For 9 crystals that contain magnesium, band gap, density and volume per atom were computed with r2SCAN, using VASP, and are collected below. The mean atomic mass is not a calculated result but follows directly from the formula.

| crystal | structure | band gap (eV) | mean atomic mass (u) | density (g/cm³) | volume per atom (Å³) |
|---|---|---|---|---|---|
| MgWN2 | P6_3/mmc | 1.202 | 59.04 | 10.102 | 9.7 |
| MgV2O6 | C2/m | 2.882 | 24.69 | 3.164 | 13.0 |
| Mg6AuPt | P-6m2 | 0.000 | 67.23 | 6.138 | 18.2 |
| MgBeGe2P4 | I-4 | 1.489 | 37.81 | 3.188 | 19.7 |
| Mg4SiGe | P4/nmm | 0.430 | 32.99 | 2.578 | 21.2 |
| MgGeP2 | P-4m2 | 0.572 | 39.72 | 3.013 | 21.9 |
| MgS | P3m1 | 4.148 | 28.18 | 2.072 | 22.6 |
| Mg3SnPb2Se6 | C2/m | 0.875 | 89.99 | 6.061 | 24.7 |
| Mg2Pb | CdI2 type | 0.000 | 85.27 | 5.626 | 25.2 |

Of all entries, MgWN2 comes out with the highest density (10.102 g/cm³) and MgS with the lowest density (2.072 g/cm³). Sorting by density roughly sorts by mean atomic mass as well, with a higher density usually meaning a higher mean atomic mass. Compared with Mg3SnPb2Se6, MgWN2 has a higher density, 10.102 g/cm³ against 6.061 g/cm³, and nevertheless a lower mean atomic mass, 59.04 u against 89.99 u. For Mg3SnPb2Se6 the atoms weigh more on average, yet the density is lower than for MgWN2. They take up more room: 24.7 Å³ per atom against 9.7 Å³. Among the 3 crystals that contain germanium, the mean density comes to 2.926 g/cm³, while the others have a mean of 5.527 g/cm³.